# Computed substitution energy, distance to the site's neighbours and change in volume per atom of vanadium-doped crystals that contain cobalt

The table below lists the substitution energy, distance to the site's neighbours and change in volume per atom of 6 vanadium-doped crystals that contain cobalt, calculated with PBEsol in VASP 6.6.1.

```
crystal     crystal structure                     defect  substitution energy (eV)  mean distance to neighbours (Å)  change in volume (%)
FeCo2Si               Heusler  V-doped, cell of 32 atoms                    −0.110                             2.42                   0.5
Co3Mo                P6_3/mmc  V-doped, cell of 24 atoms                    −0.451                             2.49                  −0.9
Ti2MnCo               Heusler  V-doped, cell of 32 atoms                     0.526                             2.50                  −0.5
TaCo3Ni3Mo               Amm2  V-doped, cell of 32 atoms                     0.469                             2.50                  −1.1
NbCo2             cubic Laves  V-doped, cell of 24 atoms                     0.378                             2.74                  −1.1
Ti3CoCuRu                P4mm  V-doped, cell of 24 atoms                     0.956                             2.74                  −0.6
```

- A higher substitution energy mostly went together with a larger distance to the site's neighbours.
- Against the tendency, V-doped Ti2MnCo shows a higher substitution energy than V-doped NbCo2 (0.526 eV vs. 0.378 eV), while its distance to the site's neighbours is smaller (2.50 Å vs. 2.74 Å).
- The upper end of the substitution energy range was 0.956 eV, for V-doped Ti3CoCuRu. The lower end was −0.451 eV, for V-doped Co3Mo.